Listed here are 11 crystals of space group P4/mmm that contain oxygen together with their Poisson's ratio and density. All values were obtained from SevenNet-l3i5 calculations carried out in SevenNet 0.13.0.

\begin{tabular}{lrr}
\hline
crystal & Poisson's ratio & density (g/cm³) \\
\hline
LaVSO2 & 0.37 & 5.6 \\
BaSrNb2O6 & 0.31 & 6.0 \\
Sr2ZrNbO6 & 0.30 & 5.3 \\
LaScAl2O6 & 0.30 & 5.4 \\
Sr2NbSnO6 & 0.29 & 5.7 \\
BaZr2PbO6 & 0.28 & 6.8 \\
CaTaNO2 & 0.27 & 6.8 \\
NbAlPb2O6 & 0.27 & 8.2 \\
Ba2NbInO6 & 0.26 & 6.4 \\
Ba2SnPbO6 & 0.24 & 7.4 \\
Sr2AlBiO6 & 0.22 & 6.3 \\
\hline
\end{tabular}

- Crystals with a higher density generally have a lower Poisson's ratio.
- Compared with Sr2AlBiO6, NbAlPb2O6 has a higher density (8.2 g/cm³ versus 6.3 g/cm³) but a higher Poisson's ratio (0.27 versus 0.22), contrary to the general pattern.
- Similarly, LaVSO2 has a higher density than Sr2ZrNbO6 (5.6 g/cm³ and 5.3 g/cm³, respectively), whereas its Poisson's ratio is higher, at 0.37 against 0.30 for Sr2ZrNbO6.
- Values of the density extend from 8.2 g/cm³ in the case of NbAlPb2O6 to 5.3 g/cm³ in the case of Sr2ZrNbO6.
- The 3 crystals that contain lead have a mean density of 7.5 g/cm³, compared with 5.9 g/cm³ for the rest.